# Results for crystals of space group P3m1 that contain arsenic: mean nearest-neighbour distance and density

My calculations with LDA in CP2K gave the mean nearest-neighbour distance and density of the 7 crystals of space group P3m1 that contain arsenic shown in the table. The mean atomic mass follows from the formula of each crystal and was not obtained from the calculations. Compared with measured values, volumes from LDA are usually slightly too small, and the densities slightly too high as a result.

| crystal | mean nearest-neighbour distance (Å) | mean atomic mass (u) | density (g/cm³) |
|---|---|---|---|
| CaMg2SbAs | 2.7836 | 57 | 3.83 |
| GaSb2As3 | 2.5653 | 90 | 5.29 |
| Al2SbAs | 2.4978 | 63 | 4.12 |
| Al3SbAs2 | 2.4695 | 59 | 4.02 |
| MgSiAs2 | 2.3686 | 51 | 3.58 |
| ScBAs2 | 2.1912 | 51 | 4.93 |
| B3AsP2 | 1.9536 | 28 | 3.92 |

Of all the crystals in the table, CaMg2SbAs has the largest mean nearest-neighbour distance (2.7836 Å) and B3AsP2 the smallest (1.9536 Å). Crystals with a larger mean nearest-neighbour distance mostly have a higher mean atomic mass as well, though this is a tendency and not a strict rule. For CaMg2SbAs and Al2SbAs, the relation is reversed. The mean nearest-neighbour distance of CaMg2SbAs is larger (2.7836 Å against 2.4978 Å), but its mean atomic mass is lower (57 u against 63 u).